For 14 crystals of space group Cm, the volume per atom and minimum direct gap were computed with PBEsol using GPAW, and the results are given in the table. Unlike the other columns, the mean atomic mass is derived from the formula rather than from the calculations.

| crystal | volume per atom (Å³) | minimum direct gap (eV) | mean atomic mass (u) |
|---|---|---|---|
| ZrSnPb2Se6 | 31.14 | 0.80 | 110 |
| MgCd2HgSe4 | 27.80 | 0.55 | 96 |
| Zn5Te4Se | 26.59 | 1.12 | 92 |
| Al3Ga3Sb4As2 | 26.87 | 0.42 | 77 |
| Si7Sn5 | 25.49 | 0.27 | 66 |
| CsSrCl3 | 35.40 | 5.18 | 65 |
| Ta3NbO10 | 13.79 | 1.87 | 57 |
| Y2ZrHfO7 | 15.97 | 4.48 | 51 |
| HfSiGeN4 | 10.74 | 0.35 | 48 |
| Si3Ge2 | 21.17 | 0.76 | 46 |
| Al5As3P2 | 21.94 | 1.71 | 42 |
| ZrSiC2 | 13.15 | 0.41 | 36 |
| K3Na3Li6As4 | 25.86 | 0.75 | 33 |
| ScAl4InN6 | 11.75 | 2.91 | 29 |

Crystals with a larger volume per atom generally have a higher mean atomic mass as well. Against this tendency, the mean atomic mass of K3Na3Li6As4 is lower than that of Ta3NbO10, 33 u as opposed to 57 u, even though K3Na3Li6As4 has the larger volume per atom of the two (25.86 Å³ as opposed to 13.79 Å³). The mean atomic mass of Si7Sn5 is 66 u, that of K3Na3Li6As4 is 33 u, even though their volume per atom is nearly identical (25.49 Å³ and 25.86 Å³).